Table of surface energy, ionisation energy and band gap for films that contain boron

This table holds calculated values of the surface energy, ionisation energy and band gap for 10 films that contain boron. All calculations used PBE and were run in CP2K.

| crystal | crystal structure | film | surface energy (J/m²) | ionisation energy (eV) | band gap (eV) |
|---|---|---|---|---|---|
| InBP2(11-20) | R3m | 7.3 Å | 0.081 | 5.0 | 0.62 |
| BP(110) | zinc blende | 9.5 Å | 1.980 | 5.6 | 0.56 |
| LaBO3(010) | P2_1/m | 7.7 Å | 1.043 | 6.2 | 3.81 |
| AlB2N3(100) | Imm2 | 6.8 Å | 1.772 | 5.5 | 2.23 |
| B6As2PN3(10-10) | P31m | 13.4 Å | -1.047 | 4.2 | 0.30 |
| LiBC5(010) | Amm2 | 7.6 Å | 3.157 | 5.3 | 0.66 |
| AlBPN(11-20) | P3m1 | 7.9 Å | 1.275 | 5.3 | 1.75 |
| AlBAs2(110) | C2/m | 3.5 Å | 0.693 | 4.9 | 0.29 |
| BN(110) | zinc blende | 11.5 Å | 2.853 | 6.8 | 2.51 |
| BAs(110) | zinc blende | 8.5 Å | 1.448 | 5.2 | 0.58 |

The ionisation energy and the band gap broadly follow each other in this table: where one is higher, the other is mostly larger. Against the tendency, the band gap of BP(110) is smaller than that of LiBC5(010) (0.56 eV against 0.66 eV), even though BP(110) has the higher ionisation energy (5.6 eV against 5.3 eV). Splitting the table helps here: 3 crystals contain arsenic, with a mean ionisation energy of 4.8 eV, while the other crystals average 5.7 eV. With 5.6 eV and 5.5 eV, BP(110) and AlB2N3(100) are nearly equal in ionisation energy, yet the band gap is 0.56 eV for BP(110) and 2.23 eV for AlB2N3(100).